## Table of band gap, formation energy and density of states near the Fermi level for crystals of space group P-3m1

The table lists the band gap, formation energy and density of states near the Fermi level of 9 crystals of space group P-3m1, calculated with WC in GPAW.

```
crystal,band gap (eV),formation energy (eV/atom),DOS within 0.2 eV of the Fermi level (states/eV per atom)
In2CuAg,0.00,0.0163,0.42
Nb4W5,0.00,-0.0703,0.52
Ta4W5,0.00,-0.1110,0.62
Ta2VC3,0.00,-0.5845,0.40
Ga3Pt2,0.00,-0.6205,0.23
Zr2VC3,0.00,-0.7185,0.41
Ti2VC3,0.00,-0.7816,0.34
Ti2NbC3,0.00,-0.8496,0.28
ZrTi2C3,0.00,-0.8745,0.15
```

Crystals with a higher density of states near the Fermi level mostly have a higher formation energy as well. The tendency fails for Ta4W5 and In2CuAg. Although Ta4W5 has the higher density of states near the Fermi level (0.62 states/eV per atom against 0.42 states/eV per atom), its formation energy is lower (-0.1110 eV/atom against 0.0163 eV/atom).

The mean formation energy is -0.7617 eV/atom among the 5 crystals that contain carbon and -0.1964 eV/atom among the rest. The highest formation energy in the table belongs to In2CuAg (0.0163 eV/atom), the lowest to ZrTi2C3 (-0.8745 eV/atom).

Band gaps from WC are usually smaller than measured ones.